Crystals of space group F-43m that contain germanium: lattice parameter a, density and formation energy

The data cover 7 crystals of space group F-43m that contain germanium. For each one the table gives the lattice parameter a, density and formation energy. We calculated them with SevenNet-0, using SevenNet.

```
crystal      a (Å)  density (g/cm³)  formation energy (eV/atom)
CrFeCoGe    5.7117            8.534                       -0.15
LaTiAlGeO6  7.6690            5.631                       -2.68
SiGeO4      7.7146            2.383                       -2.19
SiGe5N8     8.2264            6.005                       -0.13
HfGe5N8     8.4783            7.125                       -0.22
Ge5SnN8     8.4815            6.466                        0.04
CsRbGeF6    8.9952            3.696                       -2.74
```

The lattice parameter a is largest for CsRbGeF6 and smallest for CrFeCoGe. The values are 8.9952 Å and 5.7117 Å. Knowing the lattice parameter a of a crystal here does not help predict its density. LaTiAlGeO6 and SiGeO4 have nearly the same lattice parameter a (7.6690 Å and 7.7146 Å). Their density differs clearly: 5.631 g/cm³ against 2.383 g/cm³.